## Calculated density and volume per atom of crystals that contain lead

The table below lists the density and volume per atom of 15 crystals that contain lead, as calculated with PBE in the unnamed code. The mean atomic mass given in the table is not a result of the calculations but follows directly from the formula.

```
crystal	structure	density (g/cm³)	volume per atom (Å³)	mean atomic mass (u)
TaPb2	P6/mmm	13.119	25.12	198.45
SrPb2	I4/mmm	8.074	34.42	167.34
BaPtPbSe3	I-4m2	6.579	32.66	129.42
SiPb	wurtzite	6.320	30.91	117.64
SnPb5S6	P4/mmm	6.955	26.80	112.26
Sn2PbS3	Cmcm	5.770	25.94	90.13
PbO2	I-42m	8.063	16.42	79.73
PbO2	R-3m	8.669	15.27	79.73
PbB2	P-6m2	8.747	14.48	76.27
PbB2	P6/mmm	9.003	14.07	76.27
K4CuPb	P6/mmm	2.949	40.08	71.19
PbH2	P6_3/mmc	8.123	14.26	69.74
PbO3	Cu3Au type	9.301	11.39	63.80
PbS5	F-43m	2.722	37.37	61.25
Sc4PbF2	P6/mmm	3.127	32.24	60.72
```

The density and the volume per atom move in opposite directions in most cases, though not in every pair of crystals. SrPb2 departs from this tendency. Its density is higher than that of Sn2PbS3 (8.074 g/cm³ against 5.770 g/cm³), yet its volume per atom is larger (34.42 Å³ against 25.94 Å³). The greater density of SrPb2 relative to Sn2PbS3, despite its larger volume per atom, follows from its mean atomic mass of 167.34 u, compared with 90.13 u. Density being mean atomic mass over volume per atom, no further explanation is required. PBE usually gives volumes slightly larger than measured, and hence densities slightly too low.